**Values of volume per atom, density, minimum direct gap and effective electron mass for crystals of space group I4/mcm**

This table covers 7 crystals of space group I4/mcm. For each crystal it gives volume per atom, density, minimum direct gap and effective electron mass, as calculated with PBEsol in VASP.

\begin{tabular}{lrrrr}
\hline
crystal & volume per atom (Å³) & density (g/cm³) & minimum direct gap (eV) & electron mass (mₑ) \\
\hline
YTlTe2 & 32.30 & 7.1 & 0.5 & 0.25 \\
LuTlTe2 & 32.32 & 8.2 & 0.9 & 0.25 \\
NaAlTe2 & 27.93 & 4.5 & 1.2 & 0.28 \\
PbZrO3 & 13.95 & 8.2 & 2.2 & 0.30 \\
Ba4NaBi3O & 35.72 & 6.3 & 0.7 & 0.43 \\
Ba3SnS5 & 27.89 & 4.6 & 1.6 & 0.64 \\
SrZrO3 & 13.75 & 5.5 & 3.7 & 0.68 \\
\hline
\end{tabular}

A larger volume per atom mostly goes with a smaller minimum direct gap. This is a tendency, not a strict rule. Compare LuTlTe2 with YTlTe2. The volume per atom of LuTlTe2 is larger: 32.32 Å³ against 32.30 Å³. The minimum direct gap of LuTlTe2 is larger: 0.9 eV against 0.5 eV.

Compare PbZrO3 and SrZrO3. Their volume per atom is almost equal: 13.95 Å³ and 13.75 Å³. Their minimum direct gap is not: 2.2 eV and 3.7 eV. The 3 crystals that contain oxygen have a mean volume per atom of 21.14 Å³. For the others the mean is 30.11 Å³.